Films with (010) faces: calculated minimum direct gap and surface energy

I calculated the minimum direct gap and surface energy of 18 films with (010) faces with PBEsol in CP2K 2026.2 and list the results in the table below.

```
crystal           crystal structure    film  minimum direct gap (eV)  surface energy (J/m²)
V2CdO6(010)                    C2/m   7.2 Å                      2.8                   0.54
Cs2HfS3(010)                 P2_1/m   7.7 Å                      2.7                   0.19
CsPbI3(010)                    Pnma   9.5 Å                      2.7                   0.17
NbGaO4(010)                    P2/c  11.1 Å                      2.5                   1.11
HfWN2O2(010)                     Pc  10.1 Å                      2.2                   0.68
Ta2O5(010)                     Cmmm  13.1 Å                      2.1                   0.77
ZnCd3Te4(010)                    Cm   6.8 Å                      2.0                   0.24
HfSnO4(010)                  P2_1/m   5.2 Å                      1.6                   1.78
Ga2In2SbAs3(010)                 Cm   4.2 Å                      1.6                   0.42
SnSiO4(010)                    Cmmm   6.4 Å                      1.6                   1.01
Ga5SbAs4(010)                    Cm   4.1 Å                      1.5                   0.51
AlIn3As2P2(010)                  Cm  10.4 Å                      1.1                   0.64
Ge2SiN4(010)                 P2_1/m   7.6 Å                      0.9                   2.32
Sn2Sb2Te5(010)                   Cm   6.2 Å                      0.7                   0.19
Y2ScAlN4(010)                  C2/m   8.1 Å                      0.6                   2.33
CdHg2Te3(010)                  Imm2  20.7 Å                      0.3                   0.18
TiPdSi2(010)                 Pmc2_1   4.8 Å                      0.2                   1.50
In6SbAs5(010)                    Cm  19.6 Å                      0.2                   0.54
```

The mean minimum direct gap is 2.1 eV for the 6 crystals that contain oxygen and 1.2 eV for those that do not. I find no clear relation between the minimum direct gap and the surface energy in this set.